## Maximum shift of a host atom and defect formation energy for sulfur vacancies in crystals that contain sulfur

Using UPET with PET-MAD-S 1.6+D3(BJ), we calculated the maximum shift of a host atom and defect formation energy of 10 sulfur vacancies in crystals that contain sulfur, and the results are collected in the table.

| crystal | crystal structure | defect | max. shift of a host atom (Å) | defect formation energy (eV) |
|---|---|---|---|---|
| Hf2SnSe3S3 | P3m1 | S vacancy (site 2 of 3), cell of 62 atoms | 0.63 | 2.313 |
| CdS | R3m | S vacancy, −0.75% biaxial strain in the (111) plane, cell of 31 atoms | 0.62 | 1.252 |
| InSb3S6 | R3m | S vacancy (site 1 of 6), cell of 29 atoms | 0.45 | 1.548 |
| GaS | R-3m | S vacancy, cell of 27 atoms | 0.33 | 3.510 |
| PtSnS4 | P2/m | S vacancy (next to 2 Pt and 1 Sn), −2.25% biaxial strain in the (001) plane, cell of 23 atoms | 0.27 | 2.146 |
| Mo4Te3S5 | Cm | S vacancy (site 5 of 5), cell of 23 atoms | 0.19 | 3.182 |
| MoSeS | P-6m2 | S vacancy, cell of 23 atoms | 0.11 | 3.252 |
| W2SeS3 | P3m1 | S vacancy (site 3 of 3), cell of 23 atoms | 0.06 | 3.861 |
| WMoSe2S2 | P3m1 | S vacancy (next to 3 Mo), cell of 23 atoms | 0.05 | 3.446 |
| Mo2TeSe2S | P3m1 | S vacancy, cell of 23 atoms | 0.05 | 3.717 |

As a rule, though not always, the entries with a higher defect formation energy show a smaller maximum shift of a host atom. The S vacancy in Hf2SnSe3S3 and the S vacancy in InSb3S6 run against this tendency: the S vacancy in Hf2SnSe3S3 has the higher defect formation energy of the two (2.313 eV against 1.548 eV), yet its maximum shift of a host atom is larger (0.63 Å against 0.45 Å). Close in defect formation energy, at 3.510 eV and 3.446 eV, the crystals the S vacancy in GaS and the S vacancy in WMoSe2S2 still differ markedly in maximum shift of a host atom, with 0.33 Å and 0.05 Å. The defects are neutral, and their energies are for atoms exchanged with the pure elements.